Data for crystals that contain platinum: calculated volume per atom, longitudinal speed of sound and Poisson's ratio

This table collects calculated volume per atom, longitudinal speed of sound and Poisson's ratio for 16 crystals that contain platinum. The method throughout is PET-OMat-S, and the program is UPET 0.3.1.

| crystal | structure | volume per atom (Å³) | longitudinal speed of sound (km/s) | Poisson's ratio |
|---|---|---|---|---|
| CePt | CsCl type | 22.81 | 2.87 | 0.4373 |
| LaPt2Si | R-3m | 20.56 | 3.77 | 0.3771 |
| Al6Pt6W | Cm | 16.34 | 4.31 | 0.3261 |
| TaPt2Mo5 | P-4m2 | 15.98 | 4.99 | 0.3578 |
| Pt8Si3Ge | Pm | 15.28 | 3.79 | 0.3951 |
| Pt3IrSi4 | Pm | 15.07 | 4.88 | 0.3159 |
| FePt3 | Cu3Au type | 14.91 | 4.18 | 0.3260 |
| AlCoPt2 | R3m | 14.16 | 4.51 | 0.3246 |
| Co2PdPt | Pmmm | 13.37 | 4.53 | 0.2513 |
| Fe6PdPt | P4/mmm | 12.98 | 4.15 | 0.3701 |
| CoNi2PdPt | Pc | 12.93 | 5.02 | 0.3090 |
| Fe2Ni4Pt3 | C2/m | 12.78 | 4.15 | 0.2323 |
| Co2NiPtSi4 | Pm | 12.78 | 6.03 | 0.3043 |
| Fe4Ni2PdPt | Pmm2 | 12.61 | 4.82 | 0.2876 |
| FeNi5Pt2 | P4/mmm | 12.19 | 4.53 | 0.2069 |
| CoNi6Pt | P4/mmm | 11.46 | 5.43 | 0.3056 |

Broadly, the volume per atom follows the Poisson's ratio: a higher Poisson's ratio mostly goes with a larger volume per atom. Compare Fe6PdPt with Pt3IrSi4: the Poisson's ratio of Fe6PdPt is higher (0.3701 against 0.3159), while its volume per atom is smaller (12.98 Å³ against 15.07 Å³). This runs against the tendency.

Whether all of these crystals can be prepared is not something these calculations can answer. Some are known only from calculations.